For 14 crystals that contain iron, the maximum atomic spin moments listed in the table are results of calculations carried out with Quantum ESPRESSO at the PBE level. Only the mean atomic mass is independent of the calculations, being determined by the formula alone. Calculations such as these say nothing about whether all of the crystals can be made, and some remain purely hypothetical.

| crystal | structure | max. spin moment of an atom (μB) | mean atomic mass (u) |
|---|---|---|---|
| FeNiH4 | Cmmm | 2.1 | 19.8 |
| Li2InFeO4 | I-4m2 | 3.7 | 31.1 |
| Fe2MoB4 | Immm | 0.8 | 35.8 |
| Fe3Co2O5 | R-3m | 3.5 | 36.5 |
| Fe2PbAs2H2O10 | C2/m | 3.8 | 37.1 |
| Fe4N | Pm-3m | 2.7 | 47.5 |
| RbFe2S3 | Cmcm | 0.3 | 48.9 |
| Fe7Ni | Im-3m | 2.7 | 56.2 |
| LaFeS3 | R3m | 2.8 | 58.2 |
| Fe2CuPdN | P4/mmm | 2.4 | 59.1 |
| FeNi9PdPt | P4mm | 2.9 | 73.8 |
| FePdAs | P-62m | 2.8 | 79.1 |
| LiFeNiPt | Pmmm | 3.1 | 79.1 |
| YHfFe2Co2 | Imm2 | 2.1 | 82.8 |

The maximum atomic spin moment spans the range from 0.3 μB for RbFe2S3 to 3.8 μB for Fe2PbAs2H2O10. Across the table, the mean atomic mass and the maximum atomic spin moment appear largely unrelated. Fe2MoB4 and Fe3Co2O5 have nearly the same mean atomic mass, 35.8 u and 36.5 u, but clearly different maximum atomic spin moments, 0.8 μB and 3.5 μB.